Calculated with PBEsol in VASP 6.6.1, the electron affinity, mean nearest-neighbour distance, band gap and ionisation energy of 12 films that contain aluminium are summarized in the following table.

| crystal | crystal structure | film | electron affinity (eV) | mean nearest-neighbour distance (Å) | band gap (eV) | ionisation energy (eV) |
|---|---|---|---|---|---|---|
| AlInAs2(11-20) | P3m1 | 4.1 Å | 3.7 | 2.46 | 1.9 | 5.555 |
| Al2GaAs2P(010) | Imm2 | 11.9 Å | 4.3 | 2.39 | 1.0 | 5.281 |
| Al4BSb5(100) | Imm2 | 8.4 Å | 4.4 | 2.50 | 0.4 | 4.870 |
| InAlN2(010) | – | 12 Å, In at the surface | 4.2 | 1.94 | 1.0 | 5.219 |
| Al2GaSb3(100) | Imm2 | 4.4 Å | 3.8 | 2.61 | 1.3 | 5.047 |
| Al2GaAsP2(010) | Imm2 | 17.6 Å | 4.4 | 2.37 | 0.9 | 5.306 |
| AlGaSbAs(11-20) | P3m1 | 6.2 Å | 4.7 | 2.49 | 0.4 | 5.071 |
| AlN(110) | zinc blende | 10.8 Å | 3.1 | 1.86 | 2.6 | 5.638 |
| AlGa2N3(010) | Immm | 8.3 Å | 3.7 | 2.05 | 0.9 | 4.590 |
| Al4Ga2Sb3P3(11-20) | – | 9 Å, P at the surface | 4.4 | 2.45 | 0.6 | 5.038 |
| TaAlO4(001) | P2/c | 9.8 Å | 3.8 | 1.87 | 3.0 | 6.800 |
| ScAlTeC(11-20) | R3m | 15.2 Å | 4.1 | 2.13 | 0.5 | 4.574 |

Among the crystals listed, the largest electron affinity is found for AlGaSbAs(11-20), at 4.7 eV, while AlN(110) has the smallest, at 3.1 eV. There is a clear tendency for the band gap to be smaller in crystals whose electron affinity is larger. One departure from this trend involves Al2GaAsP2(010) and ScAlTeC(11-20): although the electron affinity of Al2GaAsP2(010) is larger (4.4 eV versus 4.1 eV), its band gap, 0.9 eV, is larger than that of ScAlTeC(11-20), 0.5 eV. For the 3 entries that contain nitrogen, the mean electron affinity is 3.7 eV, against 4.2 eV for the others.